Here are 7 sheets that contain tellurium with their layer spacing, energy above the bulk and mean nearest-neighbour distance. The values were calculated with PET-OMat-S+D3(BJ), using UPET 0.3.1.

```
crystal           form  layer spacing (Å)  energy above the bulk (J/m²)  mean nearest-neighbour distance (Å)
Ga4Te2SeS     2 layers               8.08                          0.31                                2.474
TaIrTe4       2 layers               6.50                          0.60                                2.706
InCuTe2       5 layers               5.84                          0.52                                2.787
Sb4Te3S3      2 layers               9.70                          0.42                                2.792
InTe          2 layers               8.74                          0.31                                2.823
BiSb3Te3S3    2 layers               9.68                          0.43                                2.851
Bi2Sb4Te7Se2  2 layers               9.99                          0.40                                2.997
```

Bi2Sb4Te7Se2 has the largest mean nearest-neighbour distance in the table, at 2.997 Å. The smallest mean nearest-neighbour distance belongs to Ga4Te2SeS, at 2.474 Å. There is a tendency for a larger layer spacing to go with a larger mean nearest-neighbour distance. It is a tendency, not a strict rule. Compare Ga4Te2SeS with InCuTe2: the layer spacing is 8.08 Å for Ga4Te2SeS and 5.84 Å for InCuTe2, so Ga4Te2SeS has the larger layer spacing. Even so, its mean nearest-neighbour distance of 2.474 Å is smaller than the 2.787 Å of InCuTe2.